The table below lists the calculated bulk modulus, Poisson's ratio, maximum zone-centre phonon frequency without LO shift and transverse speed of sound of 9 crystals of space group P-3m1. All values were obtained with MACE-MPA-0 in MACE 0.3.16.

```
crystal     bulk modulus (GPa)  Poisson's ratio  max. phonon at Γ, no LO shift (cm⁻¹)  transverse speed of sound (km/s)
CrMoC2                  400.86           0.2907                                654.27                              5.09
ZrMoN2                  274.01           0.3229                                478.03                              3.75
Nb6CN2                  241.12           0.3554                                592.82                              3.11
Ni5Pd                   191.90           0.3315                                278.85                              2.79
Ba2SrZr3O9              151.60           0.2651                                762.05                              3.86
Al2GaInS6                87.37           0.3374                                453.09                              2.99
NiAu2PdSn4               85.37           0.3546                                205.41                              1.65
SrCd2Bi2                 30.34           0.3901                                101.19                              0.99
Li6I3N                   27.01           0.2378                                653.68                              2.20
```

The Poisson's ratio ranges from 0.2378 for Li6I3N up to 0.3901 for SrCd2Bi2. The Poisson's ratio and the maximum zone-centre phonon frequency without LO shift largely run against each other, so a higher Poisson's ratio mostly comes with a lower maximum zone-centre phonon frequency without LO shift. An exception is Nb6CN2: its Poisson's ratio is higher than that of Ni5Pd (0.3554 against 0.3315), yet its maximum zone-centre phonon frequency without LO shift is higher (592.82 cm⁻¹ against 278.85 cm⁻¹). Nb6CN2 and NiAu2PdSn4 have nearly the same Poisson's ratio (0.3554 and 0.3546), but their maximum zone-centre phonon frequency without LO shift differs clearly, at 592.82 cm⁻¹ and 205.41 cm⁻¹.

Whether all of these crystals can be made is not something these calculations reveal, and some of them have so far existed only on paper.